The table lists mean nearest-neighbour distance, ionisation energy and minimum direct gap for 8 films with (100) faces, calculated with PBEsol in the unnamed plane-wave code.

```
crystal	crystal structure	film	mean nearest-neighbour distance (Å)	ionisation energy (eV)	minimum direct gap (eV)
MgCdHg3S5(100)	Imm2	8.3 Å	2.456	5.779	1.1
Ca2PtO4(100)	Pbam	11.4 Å	2.086	4.164	0.6
LaTaO4(100)	I-4m2	10.0 Å	2.003	5.553	2.8
ZrO2(100)	P2_1/c	5.1 Å	2.001	7.362	3.5
ZrTiO4(100)	–	10 Å, O at the surface	1.926	6.421	2.7
Ga2O3(100)	Pbcn	7.4 Å	1.894	6.608	2.5
NbGaO4(100)	I-4m2	7.6 Å	1.886	7.224	3.2
BiVO4(100)	P4/nbm	8.4 Å	1.828	6.961	1.6
```

In most cases a larger minimum direct gap comes with a higher ionisation energy. Not every pair follows this. For LaTaO4(100) the minimum direct gap is 2.8 eV, for BiVO4(100) it is 1.6 eV, yet the ionisation energy of LaTaO4(100), at 5.553 eV, is lower than the 6.961 eV of BiVO4(100). Of all entries, ZrO2(100) has the largest minimum direct gap at 3.5 eV, while Ca2PtO4(100) has the smallest at 0.6 eV.